For this table we took 17 crystals of space group P2/m and ran PBEsol calculations in GPAW to get their minimum direct gap and formation energy. The mean atomic mass in the table was not a calculated result. It followed directly from the formula.

| crystal | minimum direct gap (eV) | mean atomic mass (u) | formation energy (eV/atom) |
|---|---|---|---|
| ZrHf3O8 | 3.77 | 62.89 | -3.4984 |
| Zr3SiO8 | 2.60 | 35.81 | -3.1822 |
| HfTi3O8 | 2.03 | 37.51 | -3.1666 |
| Mg4HfSnO8 | 3.54 | 37.32 | -2.6650 |
| Hf2GeSnO8 | 1.89 | 56.36 | -2.5898 |
| Mg4GeSnO8 | 3.11 | 29.75 | -2.3284 |
| HfGe2SnO8 | 1.36 | 47.54 | -2.1414 |
| ScInCu2O4 | 1.42 | 43.86 | -1.7530 |
| YSc2InN4 | 0.71 | 43.71 | -1.4184 |
| KSc2AgSe4 | 0.91 | 69.10 | -1.3057 |
| KSc2AgTe4 | 0.36 | 93.41 | -0.9393 |
| NaLaMg4P4 | 0.92 | 38.30 | -0.8549 |
| NaLaMg4As4 | 0.83 | 55.88 | -0.8235 |
| NaLaMg4Sb4 | 0.51 | 74.62 | -0.6222 |
| MgAgHBr2 | 2.64 | 58.60 | -0.5992 |
| NaLaMg4Bi4 | 0.48 | 109.50 | -0.4811 |
| SiGe5 | 0.40 | 65.21 | 0.0100 |

For formation energy, the range ran from -3.4984 eV/atom for ZrHf3O8 up to 0.0100 eV/atom for SiGe5. There was a rough trend the other way round: a larger minimum direct gap tended to come with a lower formation energy. Take MgAgHBr2 and YSc2InN4. MgAgHBr2 had a larger minimum direct gap (2.64 eV vs. 0.71 eV) but a higher formation energy (-0.5992 eV/atom vs. -1.4184 eV/atom), which went against the trend.